The table lists density and longitudinal speed of sound for 11 crystals that contain nickel, calculated with PET-OMat-S in UPET.

| crystal | structure | density (g/cm³) | longitudinal speed of sound (km/s) |
|---|---|---|---|
| Al3CoNiCu | P4mm | 5.91 | 6.35 |
| Nb8GaNi2Si | P422 | 8.07 | 5.92 |
| Al3InCo2Ni2 | I4mm | 7.00 | 5.77 |
| CoNi6Pd | P4/mmm | 9.42 | 5.74 |
| Ni3IrSi3Ge | Pm | 8.26 | 5.60 |
| Co4Ni3Cu5 | Pmm2 | 9.00 | 5.45 |
| Ti3AlCoNiRh2 | Amm2 | 7.33 | 5.35 |
| AlFeNiIr | Pmmm | 10.85 | 5.17 |
| NiCu6 | C2/m | 9.00 | 5.02 |
| MnFe2Ni5Pt2 | P4mm | 11.44 | 4.93 |
| Co2Ni2PdPt3 | Amm2 | 14.43 | 4.53 |

Al3CoNiCu has the highest longitudinal speed of sound in the table, 6.35 km/s, and Co2Ni2PdPt3 the lowest, 4.53 km/s. The longitudinal speed of sound and the density tend to move in opposite directions: a higher longitudinal speed of sound mostly comes with a lower density. Compare CoNi6Pd and Ti3AlCoNiRh2: the longitudinal speed of sound is higher for CoNi6Pd (5.74 km/s, against 5.35 km/s), but the density is higher (9.42 g/cm³, against 7.33 g/cm³).